**Volume per atom, minimum direct gap and density of crystals of two elements**

Using VASP, the volume per atom, minimum direct gap and density were calculated at the OFR2 level for 9 crystals of two elements, and the values are summarised in the following table.

```
crystal             volume per atom (Å³)  minimum direct gap (eV)  density (g/cm³)
MgSe (rock salt)                  19.917                      3.1              4.3
AlP (zinc blende)                 20.383                      3.4              2.4
MgS (P6_3mc)                      22.221                      3.7              2.1
CdS (P6_3mc)                      25.035                      1.2              4.8
GeTe (R3m)                        26.388                      0.6              6.3
CdSe (zinc blende)                28.200                      0.7              5.6
CdSe (wurtzite)                   28.260                      0.8              5.6
CdSe (P4_2/mnm)                   29.722                      0.9              5.3
PbTe (NiAs type)                  34.116                      0.3              8.1
```

PbTe shows the largest volume per atom (34.116 Å³) and MgSe the smallest (19.917 Å³). A larger volume per atom is, on the whole, accompanied by a higher density. The comparison of CdSe (P4_2/mnm) with GeTe runs counter to this trend. Although CdSe (P4_2/mnm) has the larger volume per atom of the two (29.722 Å³ against 26.388 Å³), its density is lower (5.3 g/cm³ against 6.3 g/cm³). The relation used throughout is that density is the mean atomic mass divided by the volume per atom, where a mass in u and a volume in Å³ require a factor of 1.6605 to give g/cm³.